Crystals of space group P6/mmm and their calculated formation energy and elastic constant C13

For 12 crystals of space group P6/mmm, I calculated the formation energy and elastic constant C13 with PBE, using VASP 6.6.1. The values are collected below.

```
crystal   formation energy (eV/atom)  C13 (GPa)
ZrB2                         −1.0172     120.63
CaPd5                        −0.3644      79.83
ZrHfBe10                     −0.2364      51.32
Ag2Hg                         0.1121      42.70
CaAl2                        −0.2588      29.91
RbC8                         −0.1485      16.38
NaTl2                        −0.0659      12.85
LaH2Cl                       −1.1038       2.95
YH2Cl                        −1.0927       1.68
LuH2Cl                       −1.0632       0.61
ScH2Cl                       −0.9577       0.59
CdC6                         −0.0251      −0.18
```

Comparing the elastic constant C13 with the formation energy across the table, no consistent relation emerges. CdC6 shows the lowest elastic constant C13 (−0.18 GPa), and ZrB2 the highest (120.63 GPa).